I calculated the minimum optical phonon frequency, band gap, maximum zone-centre phonon frequency without LO shift and lattice thermal conductivity at 300 K of 7 crystals that contain beryllium with PBEsol. The program used was the unnamed code. The results are collected in the table.

| crystal | structure | min. optical phonon at Γ (cm⁻¹) | band gap (eV) | max. phonon at Γ, no LO shift (cm⁻¹) | lattice thermal conductivity at 300 K (W/(m K)) |
|---|---|---|---|---|---|
| BeO | wurtzite | 324 | 7.508 | 871.3 | 357.5 |
| ZnBeSe2 | Pmn2_1 | 65 | 2.317 | 538.9 | 18.1 |
| BeCdTeSe | Pmm2 | 64 | 0.991 | 463.1 | 9.0 |
| ZnBeSe2 | Pmc2_1 | 60 | 2.335 | 524.3 | 18.5 |
| BeCd5Te4Se2 | P3m1 | 20 | 0.253 | 452.2 | 3.1 |
| Zn3Be2SeS4 | I-4m2 | 72 | 2.710 | 589.6 | 24.2 |
| BeGeAs2 | I-42d | 95 | 0.538 | 549.7 | 40.6 |

Crystals with a larger band gap tend to have a higher maximum zone-centre phonon frequency without LO shift as well. This is a general trend and not a strict rule. Comparing ZnBeSe2 (Pmc2_1) and BeGeAs2 shows an exception. The band gap is larger for ZnBeSe2 (Pmc2_1) (2.335 eV) than for BeGeAs2 (0.538 eV). The maximum zone-centre phonon frequency without LO shift, however, is lower for ZnBeSe2 (Pmc2_1) (524.3 cm⁻¹) than for BeGeAs2 (549.7 cm⁻¹). Of all crystals in the table, BeO has the largest band gap, at 7.508 eV. BeCd5Te4Se2 has the smallest band gap, at 0.253 eV.